The table below lists distance to the site's neighbours, change in volume per atom and density of states near the Fermi level for 8 chlorine-doped crystals that contain oxygen. All values were calculated at the r2SCAN level with the unnamed code.

```json
[
  {"crystal": "CaCuO2", "crystal structure": "P4/mmm", "defect": "Cl-doped, cell of 32 atoms", "mean distance to neighbours (Å)": 2.12, "change in volume (%)": 4.4, "DOS within 0.4 eV of the Fermi level (states/eV per atom)": 0.16},
  {"crystal": "BaRuO3", "crystal structure": "P6_3/mmc", "defect": "Cl-doped, cell of 30 atoms", "mean distance to neighbours (Å)": 2.39, "change in volume (%)": 3.4, "DOS within 0.4 eV of the Fermi level (states/eV per atom)": 0.67},
  {"crystal": "Ba3TiTa2O9", "crystal structure": "P-3m1", "defect": "Cl-doped, cell of 45 atoms", "mean distance to neighbours (Å)": 2.41, "change in volume (%)": 2.7, "DOS within 0.4 eV of the Fermi level (states/eV per atom)": 0.27},
  {"crystal": "TaWO4", "crystal structure": "P-42_1m", "defect": "Cl-doped, cell of 24 atoms", "mean distance to neighbours (Å)": 2.41, "change in volume (%)": 3.8, "DOS within 0.4 eV of the Fermi level (states/eV per atom)": 0.32},
  {"crystal": "Sr2RuO4", "crystal structure": "I4/mmm", "defect": "Cl-doped, cell of 35 atoms", "mean distance to neighbours (Å)": 2.43, "change in volume (%)": 3.2, "DOS within 0.4 eV of the Fermi level (states/eV per atom)": 0.47},
  {"crystal": "Zr4O", "crystal structure": "R-3", "defect": "Cl-doped, cell of 30 atoms", "mean distance to neighbours (Å)": 2.47, "change in volume (%)": 2.5, "DOS within 0.4 eV of the Fermi level (states/eV per atom)": 0.66},
  {"crystal": "La2CuO4", "crystal structure": "I4/mmm", "defect": "Cl-doped, cell of 35 atoms", "mean distance to neighbours (Å)": 2.69, "change in volume (%)": 2.8, "DOS within 0.4 eV of the Fermi level (states/eV per atom)": 0.10},
  {"crystal": "La5Sn3O", "crystal structure": "I4/mcm", "defect": "Cl-doped, cell of 36 atoms", "mean distance to neighbours (Å)": 2.75, "change in volume (%)": 1.0, "DOS within 0.4 eV of the Fermi level (states/eV per atom)": 0.83}
]
```

Crystals with a larger distance to the site's neighbours tend to have a smaller change in volume per atom, though not in every case. Cl-doped Sr2RuO4 and Cl-doped Ba3TiTa2O9 do not follow this tendency. Cl-doped Sr2RuO4 has the larger distance to the site's neighbours (2.43 Å against 2.41 Å), but its change in volume per atom (3.2 %) is larger than that of Cl-doped Ba3TiTa2O9 (2.7 %).